This table brings together 16 crystals of space group Cm that contain selenium and reports their band gap, mean nearest-neighbour distance and effective electron mass, which we compute with PBE in CP2K. The mean atomic mass does not come from the calculations but follows directly from the formula.

```
crystal,band gap (eV),mean nearest-neighbour distance (Å),electron mass (mₑ),mean atomic mass (u)
Zn6CdHgSe8,0.37,2.51,0.054,84
Zn2Cd3Te2Se2S,0.33,2.57,0.061,91
MgCd2Te2Se,0.82,2.72,0.083,97
MnCd5Te4Se2,0.43,2.71,0.048,107
Zn5Te2Se2S,0.83,2.48,0.088,77
Zn2Pb3Se2S3,1.22,2.52,0.465,101
MgCd5Te5Se,0.76,2.79,0.074,109
Cd5Te2Se2S,0.35,2.68,0.052,101
ZnCd4Te2Se2S,0.33,2.61,0.055,96
Tl3AsSe2S,0.86,2.67,0.414,125
AlGaSe3,0.57,2.48,0.187,67
LiPSe2,0.30,2.37,0.058,49
Ge2BiSbSe5,0.34,2.64,0.214,97
MnZn5Te4Se2,0.84,2.57,0.076,88
Ge3TeSeS,0.50,2.62,0.187,76
Ca4TeSe3,2.50,2.88,0.301,66
```

At the top of the range in band gap stands Ca4TeSe3 with 2.50 eV. At the bottom stands LiPSe2 with 0.30 eV. The table shows a tendency for the effective electron mass to increase along with the band gap.

Compare MgCd5Te5Se with Ge2BiSbSe5: the band gap of MgCd5Te5Se, 0.76 eV, exceeds that of Ge2BiSbSe5, 0.34 eV, yet the effective electron mass of MgCd5Te5Se, 0.074 mₑ, is smaller than the 0.214 mₑ of Ge2BiSbSe5. A further exception involves MnCd5Te4Se2 and Zn2Cd3Te2Se2S. The band gap of MnCd5Te4Se2 is larger than that of Zn2Cd3Te2Se2S (0.43 eV versus 0.33 eV), but the effective electron mass of MnCd5Te4Se2, at 0.048 mₑ, is smaller than the 0.061 mₑ of Zn2Cd3Te2Se2S.